Calculated values for point defects in crystals that contain nitrogen, maximum gap near the Fermi level and maximum atomic spin moment

For 13 point defects in crystals that contain nitrogen we calculated the maximum gap near the Fermi level and maximum atomic spin moment with PBE+D3, using CP2K. The results are collected in the table below. The structures used here were first relaxed with PBE. The tabulated values were then calculated on those fixed structures.

| crystal | crystal structure | defect | max. gap near the Fermi level (eV) | max. spin moment of an atom (μB) |
|---|---|---|---|---|
| SrLiN | P4_2/mmc | Sr interstitial, cell of 25 atoms | 0.39 | 0.00 |
| AlBPN | P3m1 | B-on-P antisite, −1% biaxial strain in the (0001) plane, cell of 36 atoms | 0.82 | 0.02 |
| AlN | wurtzite | Al interstitial, cell of 37 atoms | 1.74 | 0.31 |
| Si3N4 | P31c | S-doped, cell of 28 atoms | 3.36 | 0.32 |
| AlBN2 | P-4m2 | Pb-doped, cell of 32 atoms | 2.33 | 0.34 |
| B4P3N | Pmm2 | P vacancy (site 2 of 2), cell of 31 atoms | 1.01 | 0.44 |
| Ga5InN6 | Cm | C-doped, cell of 36 atoms | 0.41 | 0.51 |
| Ge2SiN4 | I-42d | O-doped, cell of 28 atoms | 1.07 | 0.62 |
| Si5GeN8 | I-4 | Si vacancy (site 2 of 2), cell of 27 atoms | 2.24 | 0.70 |
| GaInN2 | Pmc2_1 | Ga vacancy, cell of 31 atoms | 0.29 | 0.74 |
| Si2GeN4 | Cc | Si vacancy (site 1 of 2), cell of 27 atoms | 2.01 | 0.77 |
| BaSi6N8 | Imm2 | C-doped, cell of 30 atoms | 1.85 | 0.78 |
| Si3Ge3N8 | Pm | 12.5% C | 1.47 | 0.84 |

There is no clear connection here between maximum gap near the Fermi level and maximum atomic spin moment.